Crystals of two elements compared by Fermi velocity and density of states near the Fermi level

Here we collect calculated Fermi velocity and density of states near the Fermi level for 7 crystals of two elements. The calculations used revPBE+D3(BJ) and were run in CP2K 2026.2. Structural relaxation was done beforehand with PBEsol.

<table>
<tr><th>crystal</th><th>structure</th><th>mean Fermi velocity (×10⁵ m/s)</th><th>DOS within 0.2 eV of the Fermi level (states/eV per atom)</th></tr>
<tr><td>LaLu</td><td>WC type</td><td>2.773</td><td>1.74</td></tr>
<tr><td>BaSr</td><td>Cmmm</td><td>3.375</td><td>1.09</td></tr>
<tr><td>CaSi</td><td>Cmcm</td><td>3.938</td><td>0.42</td></tr>
<tr><td>InC</td><td>P6_3/mmc</td><td>6.119</td><td>0.44</td></tr>
<tr><td>LuC2</td><td>I4/mmm</td><td>10.270</td><td>0.23</td></tr>
<tr><td>Mg3Sn</td><td>Cu3Au type</td><td>11.261</td><td>0.35</td></tr>
<tr><td>MgAg3</td><td>I4/mmm</td><td>13.179</td><td>0.28</td></tr>
</table>

Crystals with a higher Fermi velocity mostly have a lower density of states near the Fermi level, though this is a tendency and not a strict rule. InC and CaSi go against this trend. InC has the higher Fermi velocity of the two (6.119 ×10⁵ m/s against 3.938 ×10⁵ m/s), yet its density of states near the Fermi level (0.44 states/eV per atom) is higher than that of CaSi (0.42 states/eV per atom). LaLu has the highest density of states near the Fermi level in the table (1.74 states/eV per atom), and LuC2 the lowest (0.23 states/eV per atom).